### Table of effective hole mass and band gap for crystals of space group Cm

We calculated the effective hole mass and band gap of 9 crystals of space group Cm with TASK in GPAW. The results are collected in the table. Structural relaxation was done separately, with r2SCAN, before these calculations. Mean atomic masses are obtained from the chemical formula, not from the calculations.

| crystal | hole mass (mₑ) | band gap (eV) | mean atomic mass (u) |
|---|---|---|---|
| GaAuHg2Se3S | 0.16 | 0.50 | 117.1 |
| SnPb5Se3S3 | 0.18 | 1.12 | 124.0 |
| Ge4Sn3Te6Se | 0.20 | 0.59 | 106.5 |
| GeSnC2 | 0.35 | 2.55 | 53.8 |
| Zn4TeSe2S | 0.36 | 2.48 | 72.4 |
| Cd4TeSe2S | 0.36 | 1.76 | 95.9 |
| Ge3C5 | 0.42 | 1.22 | 34.7 |
| Mg2ZnCd2Se2S3 | 0.79 | 3.22 | 59.3 |
| ZrSi2Ge4SnO16 | 1.44 | 3.65 | 33.9 |

The largest effective hole mass belongs to ZrSi2Ge4SnO16 (1.44 mₑ). The smallest belongs to GaAuHg2Se3S (0.16 mₑ). Crystals with a larger effective hole mass mostly have a lower mean atomic mass. Zn4TeSe2S and GeSnC2 run against this tendency. The effective hole mass is 0.36 mₑ for Zn4TeSe2S and 0.35 mₑ for GeSnC2, but the mean atomic mass of Zn4TeSe2S, 72.4 u, is higher than that of GeSnC2, 53.8 u. Crystals that contain selenium, 6 in this table, reach a mean effective hole mass of 0.34 mₑ. The remaining crystals have a mean of 0.74 mₑ.

The calculations leave open whether all of these crystals can be made. Some of them have only been proposed on paper.